# Table of maximum lasting d-shell moment, Sommerfeld coefficient and quasiparticle mass enhancement for crystals of two elements

Values of maximum lasting d-shell moment, Sommerfeld coefficient and quasiparticle mass enhancement for 12 crystals of two elements. They were calculated in w2dynamics with PBEsol+DMFT. The calculations use structures relaxed beforehand with r2SCAN. DMFT describes the paramagnet at 600 K. The mean atomic mass is not a calculated result. It follows from the formula.

| crystal | structure | mean atomic mass (u) | max. lasting moment of a d shell (μB) | Sommerfeld coefficient γ (mJ/(K²·mol of atoms)) | mass enhancement |
|---|---|---|---|---|---|
| PdSn2 | fluorite | 114.6 | 0.009 | 0.93 | 1.006 |
| Ta3Pd | Pm-3n | 162.3 | 0.022 | 1.96 | 1.007 |
| RhSn2 | fluorite | 113.4 | 0.000 | 0.91 | 1.029 |
| Ta3Nb2 | I4/mmm | 145.7 | 0.148 | 3.35 | 1.051 |
| RuO3 | P6_322 | 37.3 | 0.154 | 0.88 | 1.118 |
| Al2Ru | Cmcm | 51.7 | 0.092 | 0.80 | 1.121 |
| TiTa | WC type | 114.4 | 0.189 | 3.91 | 1.128 |
| Ti3Si2 | P4/mbm | 40.0 | 0.195 | 2.37 | 1.182 |
| Mn2Ga | I4/mmm | 59.9 | 0.558 | 5.18 | 1.662 |
| CrNi4 | I4/m | 57.4 | 0.881 | 5.32 | 1.768 |
| FeSb | P6/mmm | 88.8 | 1.579 | 20.56 | 3.460 |
| Fe3Ge | P6_3/mmc | 60.0 | 1.586 | 28.40 | 4.026 |

There is a tendency here. Crystals with a larger maximum lasting d-shell moment usually have a larger quasiparticle mass enhancement. PdSn2 goes against this: its maximum lasting d-shell moment is larger than that of RhSn2 (0.009 μB against 0.000 μB), yet its quasiparticle mass enhancement is smaller (1.006 against 1.029). The largest maximum lasting d-shell moment is that of Fe3Ge, at 1.586 μB. The smallest maximum lasting d-shell moment is that of RhSn2, at 0.000 μB.